# Potassium interstitials and their calculated maximum gap near the Fermi level, maximum shift of a host atom and defect formation energy

Listed here are 7 potassium interstitials together with their maximum gap near the Fermi level, maximum shift of a host atom and defect formation energy, which were computed with PBE using VASP.

```
crystal,crystal structure,defect,max. gap near the Fermi level (eV),max. shift of a host atom (Å),defect formation energy (eV)
K2NaCl3,P-3m1,"K interstitial, −1.2% biaxial strain in the (0001) plane, cell of 25 atoms",5.0,2.7,2.162
KNaCl2,P4/mmm,"K interstitial, cell of 33 atoms",4.7,1.0,1.417
KNaSb2O6,R3,"K interstitial, cell of 31 atoms",2.6,2.1,-0.217
KNaTe,Pnma,"K interstitial, cell of 25 atoms",1.9,0.8,2.022
K2TaNbO6,P4/mmm,"K interstitial, cell of 31 atoms",1.7,0.5,5.296
KLaTe2,R-3m,"K interstitial, cell of 29 atoms",1.7,0.5,1.075
K2PdC2,P-3m1,"K interstitial, cell of 31 atoms",1.3,0.7,0.922
```

Averaged over the 4 entries that contain sodium, the maximum shift of a host atom is 1.7 Å, compared with 0.6 Å for the rest. In general, a larger maximum gap near the Fermi level goes along with a larger maximum shift of a host atom in this set. The tendency does not hold for every pair. The K interstitial in K2TaNbO6 has the larger maximum gap near the Fermi level (1.7 eV against 1.3 eV for the K interstitial in K2PdC2), yet its maximum shift of a host atom of 0.5 Å is smaller than that of the K interstitial in K2PdC2, at 0.7 Å.